For this report, the band gaps of 9 crystals that contain selenium were calculated with rSCAN using GPAW, and the results are collected in the following table. For the structures, I used geometries that had been relaxed earlier with PBE. It should be said that the mean atomic mass does not come from the calculations but simply from the formula of each crystal.

<table>
<tr><th>crystal</th><th>structure</th><th>band gap (eV)</th><th>mean atomic mass (u)</th></tr>
<tr><td>HgSn2Te2Se</td><td>P-3m1</td><td>0.000</td><td>129</td></tr>
<tr><td>HgSe2</td><td>Pa-3</td><td>0.000</td><td>120</td></tr>
<tr><td>Te5Se</td><td>P2</td><td>0.414</td><td>119</td></tr>
<tr><td>Nb2CdSe6</td><td>P4_2/mnm</td><td>0.000</td><td>86</td></tr>
<tr><td>GaSe</td><td>NiAs type</td><td>0.000</td><td>74</td></tr>
<tr><td>MgCdSe2</td><td>P3m1</td><td>1.767</td><td>74</td></tr>
<tr><td>AlGaCu2Se4</td><td>I-4</td><td>0.762</td><td>67</td></tr>
<tr><td>MgZnSe2</td><td>P3m1</td><td>2.123</td><td>62</td></tr>
<tr><td>Na2LiGa3Se3S3</td><td>P31m</td><td>1.282</td><td>50</td></tr>
</table>

Crystals with a larger band gap tend to have a lower mean atomic mass, although this is a general tendency and not a strict rule. Not all crystals fit this pattern, as the case of Te5Se and GaSe shows: the band gap of Te5Se is larger (0.414 eV against 0.000 eV), while its mean atomic mass is higher (119 u against 74 u).